# Computed elastic constant C33, c-axis thermal expansion coefficient at 300 K and refractive index across crystals of two elements

For 8 crystals of two elements, the elastic constant C33, c-axis thermal expansion coefficient at 300 K and refractive index shown below come from calculations with PBEsol, run in VASP 6.6.1.

| crystal | C33 (GPa) | c-axis thermal expansion coefficient at 300 K (×10⁻⁶/K) | long-wavelength refractive index |
|---|---|---|---|
| GeO2 (rutile) | 533 | 2.62 | 2.100 |
| SnO2 (I4_1/amd) | 199 | 7.89 | 2.045 |
| AlP (wurtzite) | 172 | 2.38 | 2.900 |
| HfO2 (P4_2/nmc) | 341 | 13.31 | 2.266 |
| ZrO2 (P4_2/nmc) | 312 | 13.00 | 2.365 |
| ZnS (wurtzite) | 148 | 5.82 | 2.447 |
| BN (wurtzite) | 1052 | 1.67 | 2.155 |
| Li3As (P6_3/mmc) | 95 | 16.42 | 2.756 |

Looking at refractive index alone, AlP leads with 2.900, and SnO2 trails with 2.045. By and large, the higher the elastic constant C33, the lower the refractive index.

Not every pair fits. With an elastic constant C33 of 341 GPa, HfO2 is ahead of SnO2 at 199 GPa, but its refractive index of 2.266 is higher than the 2.045 of SnO2. For refractive index, the 4 crystals that contain oxygen average 2.194, against 2.564 for the others.